**Crystals of space group Cm that contain sulfur compared by density and band gap**

Calculations with LDA, run in CP2K, supplied the density and band gap of the 10 crystals of space group Cm that contain sulfur collected in the table below. Unlike the other columns, the mean atomic mass needs no calculation of this kind, since it comes straight from the formula.

| crystal | density (g/cm³) | mean atomic mass (u) | band gap (eV) |
|---|---|---|---|
| Hg4SeS3 | 7.93 | 122.19 | 0.00 |
| MoTeS | 6.62 | 85.20 | 0.66 |
| Cu4HgSe2S3 | 6.24 | 70.89 | 0.00 |
| Sb2As2Te3S3 | 5.74 | 87.23 | 0.25 |
| Ge2TeS | 5.63 | 76.23 | 0.47 |
| Cd2TeS | 5.58 | 96.12 | 0.64 |
| ZrSnSe3S | 5.54 | 79.82 | 0.24 |
| TiSn3Te3SeS4 | 5.31 | 82.83 | 0.00 |
| Zn4SeS3 | 4.66 | 54.58 | 1.75 |
| P4SeS5 | 3.30 | 36.32 | 0.00 |

Comparing the band gap with the mean atomic mass reveals no obvious pattern among these crystals.

It is typical for LDA to give slightly smaller volumes than measured, and the densities are correspondingly a little too high.